The table lists minimum optical phonon frequency, mean nearest-neighbour distance, static permittivity and electronic permittivity for 6 crystals of three elements. We compute all values with PBE in VASP.

```
crystal,min. optical phonon at Γ (cm⁻¹),mean nearest-neighbour distance (Å),static relative permittivity,electronic relative permittivity
GaPO4 (P3_121),53,1.596,5.84,2.7
K2PtCl6 (Fm-3m),-27,2.609,9.73,3.2
Al5InN6 (P31m),169,1.920,9.54,5.0
MgGeN2 (Pna2_1),159,1.929,9.38,5.0
ScAl2N3 (Cmc2_1),207,1.935,11.77,5.4
SiSnC2 (P3m1),83,1.992,12.29,8.4
```

We see a general tendency for a larger mean nearest-neighbour distance to go with a higher static permittivity. Compare K2PtCl6 with ScAl2N3: the mean nearest-neighbour distance of K2PtCl6 is larger (2.609 Å against 1.935 Å), and still its static permittivity is lower, at 9.73 against 11.77. The mean nearest-neighbour distance spans from 1.596 Å for GaPO4 to 2.609 Å for K2PtCl6. Negative entries in the phonon table stand for imaginary frequencies. An imaginary frequency means that the structure is not stable in this form.